# Calculated volume per atom and density across crystals of four elements

The table lists the volume per atom and density of 8 crystals of four elements, which we calculate with MACE-MPA-0 in MACE 0.3.16.

| crystal | structure | volume per atom (Å³) | density (g/cm³) |
|---|---|---|---|
| Sr3Fe2CuO6 | P4/mmm | 14.2 | 5.2 |
| MgHgSi2O6 | R3 | 10.2 | 6.1 |
| HfSiN2O | Cm | 14.3 | 5.8 |
| MnFe2Co3Ni6 | Pmm2 | 11.3 | 8.5 |
| Li2TaOsSe6 | R3 | 20.6 | 6.9 |
| ZnCdGeO4 | Pmma | 12.2 | 6.1 |
| ZnCu2SiSe4 | I-4 | 21.9 | 5.1 |
| MgZn3Cd2S6 | P31m | 22.6 | 3.9 |

Where the density is higher, the volume per atom is usually smaller. Li2TaOsSe6 and Sr3Fe2CuO6 run against this tendency: Li2TaOsSe6 has the higher density of the two (6.9 g/cm³ against 5.2 g/cm³), yet its volume per atom, 20.6 Å³, is larger than that of Sr3Fe2CuO6, 14.2 Å³. Density divides mean atomic mass by volume per atom. For Li2TaOsSe6 the mean atomic mass is 85.89 u, for Sr3Fe2CuO6 it is 44.51 u, and this heavier mass makes Li2TaOsSe6 the denser of the two even though its volume per atom is larger.